The values below are calculated, not measured. They give the density of states at the Fermi level and density of states near the Fermi level of 10 crystals of two elements, from LDA runs in FLEUR MaX-R8.1. The crystal structures were relaxed beforehand with PBEsol. The mean atomic mass comes from the formula alone, not from the calculations.

| crystal | DOS at the Fermi level (states/eV per atom) | mean atomic mass (u) | DOS within 0.2 eV of the Fermi level (states/eV per atom) |
|---|---|---|---|
| GeSn (I-4m2) | 0.44 | 95.67 | 0.43 |
| BaSi (Cmcm) | 0.37 | 82.71 | 0.36 |
| TaSi2 (I4/mmm) | 0.28 | 79.04 | 0.28 |
| TiAg (P4/nmm) | 0.58 | 77.87 | 0.56 |
| TiCu (P4/nmm) | 0.61 | 55.71 | 0.60 |
| MoN (WC type) | 0.52 | 54.98 | 0.53 |
| NbN (WC type) | 0.12 | 53.46 | 0.12 |
| RuO2 (rutile) | 0.57 | 44.36 | 0.57 |
| NiSi (Pmmn) | 0.27 | 43.39 | 0.27 |
| NiSi2 (fluorite) | 0.29 | 38.29 | 0.30 |

The density of states at the Fermi level ranges from 0.12 states/eV per atom for NbN to 0.61 states/eV per atom for TiCu. The table shows a trend. When the density of states at the Fermi level is higher, the density of states near the Fermi level is mostly higher too. Among the departures from this tendency is TiAg. Its density of states at the Fermi level of 0.58 states/eV per atom exceeds the 0.57 states/eV per atom of RuO2, whereas its density of states near the Fermi level (0.56 states/eV per atom) is lower than the 0.57 states/eV per atom found for RuO2. Split the table in two. The 4 crystals that contain silicon have a mean density of states at the Fermi level of 0.30 states/eV per atom. The remaining ones average 0.47 states/eV per atom.